**Point defects in crystals that contain hafnium: calculated change in volume per atom, distance to the site's neighbours and density of states near the Fermi level**

Calculations with PBE in VASP 6.6.1 provided the change in volume per atom, distance to the site's neighbours and density of states near the Fermi level of the 10 point defects in crystals that contain hafnium listed here.

```
crystal     crystal structure                                          defect  change in volume (%)  mean distance to neighbours (Å)  DOS within 0.4 eV of the Fermi level (states/eV per atom)
Hf2CN                      C2                       S-doped, cell of 36 atoms                   2.2                           2.4721                                                      0.227
Hf5C2N3                  R-3m                                        16.7% Si                   3.5                           2.4756                                                      0.257
Zr3Hf2TaN6               P3m1                                          25% Nb                  -0.7                           2.2372                                                      0.330
Hf3InN4                 Pm-3m                       P-doped, cell of 32 atoms                   3.6                           2.4669                                                      0.281
ZrHfCN                    R3m                                           25% W                  -2.5                           2.2750                                                      0.276
ZrHf4N5                  Immm                                           20% O                   0.1                           2.3034                                                      0.353
HfTaC2                   R-3m                      Cl-doped, cell of 28 atoms                   3.4                           2.5345                                                      0.252
Hf2VC3                   P2/m                                          25% Sc                  -0.2                           2.3527                                                      0.296
HfN                 NiAs type  25% Zr, −3% biaxial strain in the (0001) plane                   0.4                           2.2664                                                      0.289
HfTiN2                 P4/nmm                                         6.25% C                   0.5                           2.2219                                                      0.379
```

As a tendency, the density of states near the Fermi level is lower for the crystals with a larger distance to the site's neighbours. ZrHf4N5 with 20% O does not follow this tendency: its distance to the site's neighbours is larger than that of HfN with 25% Zr (2.3034 Å compared with 2.2664 Å), yet its density of states near the Fermi level is higher (0.353 states/eV per atom compared with 0.289 states/eV per atom). HfTiN2 with 6.25% C shows the highest density of states near the Fermi level in the table, 0.379 states/eV per atom, while S-doped Hf2CN shows the lowest, 0.227 states/eV per atom. Crystals that contain carbon, 5 in this table, reach a mean density of states near the Fermi level of 0.262 states/eV per atom. The remaining crystals have a mean of 0.326 states/eV per atom.